Calculated bulk moduli of crystals of space group I4/mmm

Collected here are the bulk moduli of 8 crystals of space group I4/mmm, as obtained from PBEsol calculations in the unnamed code. No calculation is needed for the mean atomic mass, which is given by the formula.

| crystal | bulk modulus (GPa) | mean atomic mass (u) |
|---|---|---|
| BaAl4 | 55 | 49 |
| SnGe3 | 67 | 84 |
| GdAg2 | 82 | 124 |
| Al3Sc | 87 | 31 |
| LuAu2 | 126 | 190 |
| ZrH2 | 138 | 31 |
| Cu3Si | 168 | 55 |
| MoGe2 | 180 | 80 |

The bulk modulus spans from 55 GPa for BaAl4 up to 180 GPa for MoGe2. No clear relation between bulk modulus and mean atomic mass appears in this table.